**Crystals that contain tantalum: band gap and effective hole mass**

Each row of the table is one of 7 crystals that contain tantalum, and the columns give the band gap and effective hole mass. These numbers were not measured but calculated, with LAK in VASP 6.6.1. Before these calculations, the crystal structures had been relaxed with r2SCAN.

```
crystal     structure  band gap (eV)  hole mass (mₑ)
YTaNi2Sn2         R3m            0.5            0.67
Ta3SbN4O4          Cm            2.9            1.21
SrLi2Ta2O7     I4/mmm            2.9            1.55
LaTaSn2O6         R-3            3.0            0.72
TaInPb2O6        I4/m            3.0            1.07
ScTaO4         I4_1md            3.9            2.13
Y2TaNbO8           P2            4.1            1.85
```

The band gap spans a range from 0.5 eV for YTaNi2Sn2 up to 4.1 eV for Y2TaNbO8. These are the smallest and largest values in the table. In this table, a larger band gap mostly comes with a larger effective hole mass. We should read this as a tendency, since not every pair of crystals follows it. LaTaSn2O6 does not follow this pattern. Its band gap of 3.0 eV is larger than the 2.9 eV of Ta3SbN4O4, yet its effective hole mass, 0.72 mₑ, is smaller than that of Ta3SbN4O4 (1.21 mₑ).